Calculated mean nearest-neighbour distance and density of crystals that contain tungsten

I calculated the mean nearest-neighbour distance and density of 9 crystals that contain tungsten with optB88-vdW in CP2K and list the results in the table below. The column of mean atomic masses reflects only the composition given by each formula, not the calculations.

| crystal | mean nearest-neighbour distance (Å) | mean atomic mass (u) | density (g/cm³) |
|---|---|---|---|
| VWSi2Ge2 (P4/mmm) | 2.590 | 73 | 8.304 |
| W2Mo2TeSe7 (Pm) | 2.578 | 103 | 7.692 |
| WMoSe4 (Pmmn) | 2.561 | 99 | 7.642 |
| WMoTe2S2 (P3m1) | 2.552 | 100 | 7.483 |
| Nb2WMoSe8 (Pmm2) | 2.597 | 91 | 6.798 |
| NbWSeS3 (P3m1) | 2.478 | 75 | 6.339 |
| ZrTiWSi6 (P2) | 2.573 | 55 | 6.053 |
| VWS4 (Cm) | 2.377 | 61 | 5.671 |
| NbWMo2S8 (P-6m2) | 2.439 | 60 | 5.406 |

Of all entries, Nb2WMoSe8 has the largest mean nearest-neighbour distance (2.597 Å) and VWS4 the smallest (2.377 Å). As a rule, though not without exceptions, the crystals with a larger mean nearest-neighbour distance are also those whose density is higher. Compare Nb2WMoSe8 and W2Mo2TeSe7. The mean nearest-neighbour distance of Nb2WMoSe8 is larger (2.597 Å against 2.578 Å), but its density is lower (6.798 g/cm³ against 7.692 g/cm³), contrary to the tendency. ZrTiWSi6 and WMoTe2S2 form a further counterexample. Here ZrTiWSi6 has the larger mean nearest-neighbour distance, 2.573 Å compared with 2.552 Å for WMoTe2S2, whereas its density, 6.053 g/cm³, is lower than the 7.483 g/cm³ found for WMoTe2S2. For W2Mo2TeSe7 and ZrTiWSi6, the densities (7.692 g/cm³ and 6.053 g/cm³) differ clearly, although the mean nearest-neighbour distances (2.578 Å and 2.573 Å) are nearly the same.